Calculated elastic constant C11 and Young's modulus of crystals that contain boron

The table below lists the elastic constant C11 and Young's modulus of 20 crystals that contain boron, calculated with PBEsol in the unnamed plane-wave code. The column for mean atomic mass requires no calculation of the kind described above. It is determined by the formula.

```
crystal,structure,C11 (GPa),Young's modulus (GPa),mean atomic mass (u)
Li2InBS4,I-4,76.4,60.79,33
AlAg2BS4,I-4,115.6,65.70,48
BaInBO3F2,P-62c,133.0,79.74,44
InCu2BSe4,I-4,105.1,83.28,71
InBAsP,R3m,129.4,116.15,58
Ga2BSbAs2,P3m1,154.1,127.93,70
InBP2,P-4m2,176.9,140.27,47
YAg2B2C,I4/mmm,210.1,143.86,56
AlB3As2P2,R3m,218.0,150.34,34
Al2GaB3P6,P3m1,206.2,177.25,28
GaB3As4,P3m1,210.1,189.80,50
GaBP2,P-4m2,233.3,202.55,36
Fe6Ge2B,P-62m,318.1,232.02,55
SrB2C2,I4/mcm,384.1,233.91,27
BaB6,Pm-3m,398.1,310.42,29
LuB2C2,P4/mbm,559.6,321.03,44
MnB,I4_1/amd,404.2,443.12,33
MoB2,P6/mmm,620.0,446.94,39
TaB2,P6/mmm,624.5,522.36,68
WB,I4_1/amd,591.9,544.96,97
```

In most cases, a crystal with a higher elastic constant C11 also has a higher Young's modulus. YAg2B2C and Al2GaB3P6 run against this tendency. YAg2B2C has the higher elastic constant C11 of the two (210.1 GPa against 206.2 GPa), yet its Young's modulus is lower (143.86 GPa against 177.25 GPa).